Calculated mean nearest-neighbour distance, density and formation energy of crystals of space group C2/m

For this exercise we took 20 crystals of space group C2/m and calculated their mean nearest-neighbour distance, density and formation energy with PBEsol, using VASP 6.6.1. The results are in the table. The mean atomic mass depended only on the formula, so it was not part of the calculated results.

| crystal | mean nearest-neighbour distance (Å) | density (g/cm³) | mean atomic mass (u) | formation energy (eV/atom) |
|---|---|---|---|---|
| Mg3Zn2O5 | 2.11 | 4.957 | 28.37 | -2.252 |
| V2ZnCdO7 | 1.79 | 4.571 | 35.61 | -2.036 |
| Mg2Zn | 2.78 | 3.279 | 38.00 | -0.024 |
| Y2AlCu3O6 | 1.90 | 5.148 | 40.95 | -2.286 |
| Al5In | 2.83 | 3.873 | 41.62 | 0.083 |
| InCo2CuO4 | 1.94 | 7.031 | 45.03 | -0.942 |
| Li3Al2Sb2 | 2.70 | 3.644 | 45.47 | -0.093 |
| La2FeCoO6 | 2.01 | 7.358 | 48.86 | -2.452 |
| Y6AlInN8 | 2.32 | 6.130 | 49.21 | -1.491 |
| Li4NiPdAs4 | 2.52 | 4.799 | 49.26 | -0.484 |
| CaHfMn4Si4 | 2.42 | 6.294 | 55.07 | -0.514 |
| Fe3Ni8Rh | 2.46 | 9.355 | 61.67 | -0.064 |
| Sr3Pt2O7 | 2.12 | 7.890 | 63.75 | -1.753 |
| HfMoAs2O2 | 2.15 | 7.925 | 76.05 | -1.423 |
| V2TeSe | 2.53 | 7.099 | 77.11 | -0.333 |
| Zn3Te2Se | 2.67 | 6.891 | 88.39 | -0.231 |
| Hf5P5O2 | 2.33 | 9.310 | 89.94 | -1.612 |
| Cu3SbTe4 | 2.67 | 7.471 | 102.85 | 0.016 |
| Sb2Te2Se | 2.89 | 6.442 | 115.54 | -0.155 |
| Pt6WMo2 | 2.72 | 19.148 | 171.80 | -0.395 |

Looking down the mean nearest-neighbour distance column, we found the largest value for Sb2Te2Se (2.89 Å) and the smallest for V2ZnCdO7 (1.79 Å). Next we compared the formation energy with the mean nearest-neighbour distance. Crystals with a higher formation energy mostly had a larger mean nearest-neighbour distance as well, though not in every case. The trend did not hold for every pair. Fe3Ni8Rh had the higher formation energy (-0.064 eV/atom against -0.395 eV/atom), yet its mean nearest-neighbour distance (2.46 Å) was smaller than that of Pt6WMo2 (2.72 Å).